We calculated the minimum direct gap, density and volume per atom of 15 crystals that contain gallium with PBE+D3(BJ), using CP2K, and collected the results in the table below. The mean atomic mass in the table was obtained directly from the formula and not from the calculations.

```
crystal     structure  mean atomic mass (u)  minimum direct gap (eV)  density (g/cm³)  volume per atom (Å³)
Ga2InB2As5      I-4m2                 65.05                    0.203            5.416                19.945
Ga5SbAs3P          Cm                 72.61                    0.219            5.100                23.643
GaInN2          P-4m2                 53.14                    0.225            6.440                13.701
Al4Ga4P7N          Cm                 38.60                    0.326            3.372                19.008
AlGa2InAs4      P-4m2                 72.62                    0.337            4.935                24.433
GaIn2AsP2        Imm2                 72.71                    0.458            4.863                24.824
GaInAg2S4         I-4                 66.07                    0.649            4.801                22.851
GaCuCl4          P2/m                 45.84                    0.667            3.625                21.001
GaBP2           P-4m2                 35.62                    0.680            3.832                15.438
Ga3InP4           R3m                 55.99                    0.974            4.287                21.685
Ga2InP3         I-4m2                 57.86                    1.118            4.349                22.095
GaP          wurtzite                 50.35                    1.371            4.119                20.295
AlGa3P4          Pmm2                 45.01                    1.690            3.682                20.297
GaN          wurtzite                 41.87                    1.745            5.957                11.670
GaAl3N4         P-4m2                 25.84                    3.409            4.002                10.721
```

A higher mean atomic mass was, as a rule, accompanied by a larger volume per atom. The tendency did not hold for Ga2InB2As5 compared with GaCuCl4: with a higher mean atomic mass (65.05 u against 45.84 u), Ga2InB2As5 had a smaller volume per atom, 19.945 Å³ against 21.001 Å³. Of the crystals listed, GaIn2AsP2 had the largest volume per atom (24.824 Å³) and GaAl3N4 the smallest (10.721 Å³).